A table of crystals that contain phosphorus with their density and volume per atom

We consider 10 crystals that contain phosphorus. Their density and volume per atom, given in the table, are results of PBE calculations carried out in Quantum ESPRESSO. The mean atomic mass requires no calculation of the kind described above, since it is fixed by the formula.

| crystal | structure | mean atomic mass (u) | density (g/cm³) | volume per atom (Å³) |
|---|---|---|---|---|
| GaIn3As3P | Pm | 83.7 | 5.091 | 27.31 |
| Ga4As3P | I-42m | 66.8 | 4.830 | 22.97 |
| CaIn2SbP | P6_3mc | 84.5 | 4.808 | 29.18 |
| In6SbAsP4 | C2 | 84.1 | 4.894 | 28.55 |
| Al7Sb3AsP3 | P1 | 51.6 | 3.454 | 24.79 |
| AlGa3In4PN7 | Pm | 51.5 | 5.865 | 14.59 |
| TaNbP2 | P1 | 84.0 | 8.742 | 15.95 |
| Ga2B2Sb2AsP | Pm | 63.8 | 5.204 | 20.36 |
| Nb5P6 | P6_3/mcm | 59.1 | 5.784 | 16.98 |
| GaBiAsP | P3m1 | 96.1 | 5.583 | 28.60 |

A general tendency may be observed here: the larger the volume per atom, the lower, as a rule, the density. One exception is GaBiAsP. Its volume per atom of 28.60 Å³ exceeds the 22.97 Å³ of Ga4As3P, while its density, at 5.583 g/cm³, is higher than that of Ga4As3P, at 4.830 g/cm³.

Density is the mean atomic mass divided by the volume per atom. For GaBiAsP the volume per atom is larger than for Ga4As3P, but the mean atomic mass is also larger, 96.1 u against 66.8 u, and by enough to make GaBiAsP the denser crystal. The density is highest for TaNbP2, which reaches 8.742 g/cm³, and lowest for Al7Sb3AsP3, which has 3.454 g/cm³. Grouping the table, we obtain a mean density of 4.843 g/cm³ for the 6 crystals that contain arsenic and of 6.300 g/cm³ for all others. These calculations say nothing about whether all of the crystals can be made. Some are purely hypothetical and exist only on paper.